Crystals of space group Cmmm compared by mean nearest-neighbour distance and density

Calculated values only: mean nearest-neighbour distance and density of 13 crystals of space group Cmmm, obtained with VASP at the PBE level. The column for mean atomic mass is taken from the formula of each crystal.

```
crystal    mean nearest-neighbour distance (Å)  mean atomic mass (u)  density (g/cm³)
Al4CuRh                                 2.5397                 45.73             4.53
Ti4Si3Ge                                2.6364                 43.54             4.82
ScAlGaN3                                2.0788                 30.61             5.05
ZnCdO2                                  2.0517                 52.45             5.70
NbBiSe4                                 2.6335                102.96             5.95
InAsO4                                  1.9087                 42.29             6.08
NbRu3O8                                 1.9691                 43.68             6.59
BiSbSe2O2                               2.3665                 86.78             6.67
CaZn3Pd2                                2.6743                 74.84             6.95
LaGa2Pd                                 2.7349                 96.19             7.34
Ir3O8                                   1.9210                 64.06             9.09
Hf2NiRu                                 2.7458                129.19            12.91
PtIr3                                   2.7486                192.94            21.68
```

Between InAsO4 (1.9087 Å) and PtIr3 (2.7486 Å) lies the whole spread of mean nearest-neighbour distance in this table. Broadly, where the mean nearest-neighbour distance is larger, the mean atomic mass is higher too.

Compare Ti4Si3Ge with Ir3O8. The mean nearest-neighbour distance of Ti4Si3Ge is 2.6364 Å, that of Ir3O8 1.9210 Å, and yet the mean atomic mass of Ti4Si3Ge (43.54 u) is lower than that of Ir3O8 (64.06 u). Likewise for ScAlGaN3 against NbRu3O8: the mean nearest-neighbour distance of ScAlGaN3 is larger, 2.0788 Å against 1.9691 Å, yet its mean atomic mass is lower, 30.61 u against 43.68 u.